## Table of crystals of space group C2/m with formation energy and mean nearest-neighbour distance

The numbers below are calculated, not measured: formation energy and mean nearest-neighbour distance for 13 crystals of space group C2/m, obtained with PBE+D3 in CP2K.

```
crystal      formation energy (eV/atom)  mean nearest-neighbour distance (Å)
NaTlSb2Te4                      −0.3804                                 3.12
NaTlSb2Se4                      −0.5462                                 2.89
NaTlSb2S4                       −0.6056                                 2.73
CaCdCl4                         −1.8662                                 2.69
Mg3Bi2S2Cl8                     −1.2398                                 2.62
La5PN4                          −1.3371                                 2.60
La5AsN4                         −1.3174                                 2.60
La5SbN4                         −1.2409                                 2.58
InAuCl4                         −0.7620                                 2.58
Sb2S3                           −0.2638                                 2.54
Ge5Pb                            0.1419                                 2.54
Sn6C5                            1.3862                                 2.38
ZnSnO3                          −1.4638                                 2.00
```

The largest mean nearest-neighbour distance in the table belongs to NaTlSb2Te4 (3.12 Å). The smallest belongs to ZnSnO3 (2.00 Å). For these crystals, knowing the formation energy doesn't tell you much about the mean nearest-neighbour distance.